Calculated values of electron affinity, ionisation energy and minimum direct gap are reported here for 10 films that contain zinc. All calculations used PBE0@PBE as implemented in GPAW. Relaxation of the structures had been done separately with LDA.

\begin{tabular}{lrrrrr}
\hline
crystal & crystal structure & film & electron affinity (eV) & ionisation energy (eV) & minimum direct gap (eV) \\
\hline
ZnGeAs2(110) & I-42d & 7.9 Å & 4.029 & 5.62 & 2.21 \\
ZnCd2Te2S(010) & Imm2 & 8.6 Å & 3.398 & 5.93 & 2.53 \\
ZnCd2Te2Se(010) & Imm2 & 10.9 Å & 3.343 & 5.97 & 2.63 \\
Zn2CdTe3(11-20) & P3m1 & 4.3 Å & 2.424 & 6.20 & 3.78 \\
ZnCdHgS3(010) & Imm2 & 4.0 Å & 3.177 & 6.64 & 3.46 \\
MgZn2S3(010) & – & 12 Å, S at the surface & 2.551 & 7.17 & 4.62 \\
Mg2ZnCdO4(11-20) & P3m1 & 4.9 Å & 3.068 & 7.25 & 4.18 \\
Mg3ZnO4(11-20) & P3m1 & 6.4 Å & 2.328 & 7.26 & 4.93 \\
ZnO(100) & P4\_2/mnm & 11.1 Å & 3.976 & 7.52 & 3.55 \\
ZnHgF4(100) & Cmmm & 14.0 Å & 5.643 & 9.95 & 4.33 \\
\hline
\end{tabular}

A higher ionisation energy mostly goes with a larger minimum direct gap in this table. ZnO(100) and MgZn2S3(010) do not follow this tendency. ZnO(100) has the higher ionisation energy (7.52 eV against 7.17 eV), but its minimum direct gap is smaller (3.55 eV against 4.62 eV). The 3 crystals that contain magnesium have a mean minimum direct gap of 4.58 eV. For the others the mean is 3.21 eV. Mg3ZnO4(11-20) has the largest minimum direct gap, at 4.93 eV. ZnGeAs2(110) has the smallest, at 2.21 eV.